**Calculated shear modulus and elastic constant C11 of crystals that contain niobium**

We report calculated shear modulus and elastic constant C11 for 13 crystals that contain niobium. Calculations used SevenNet-0 in SevenNet.

```
crystal	structure	shear modulus (GPa)	C11 (GPa)
TaNb5C3N3	P-62m	87.5	383.7
NbCr2C3	P-3m1	77.9	444.7
BaSrNb2O6	P4/mmm	69.5	302.8
Nb2C	CdI2 type	60.2	322.2
Nb2Co3Mo	R-3m	59.2	317.9
NbCo4Mo	F-43m	57.9	281.1
TiNbCo6	P4/mmm	57.0	233.5
TiNbFe4	F-43m	53.0	201.0
LaNbInC	P6_3mc	31.6	101.7
ZrTi2NbO8	I-4m2	31.4	244.7
Sr2TiNbS6	P4/mmm	24.7	121.3
TaNb2P3	P-3m1	19.8	189.4
TiNbAlMo	F-43m	16.7	167.5
```

The highest shear modulus is found for TaNb5C3N3, the lowest shear modulus for TiNbAlMo. In most cases the elastic constant C11 is higher where the shear modulus is higher. Compared with TaNb2P3, LaNbInC has a higher shear modulus (31.6 GPa against 19.8 GPa), while its elastic constant C11 is lower (101.7 GPa against 189.4 GPa). TiNbFe4 and ZrTi2NbO8 also depart from the trend. TiNbFe4 has the higher shear modulus (53.0 GPa against 31.4 GPa), but its elastic constant C11 is lower than that of ZrTi2NbO8 (201.0 GPa against 244.7 GPa). LaNbInC and ZrTi2NbO8 have nearly equal shear modulus (31.6 GPa and 31.4 GPa) but clearly different elastic constant C11 (101.7 GPa and 244.7 GPa).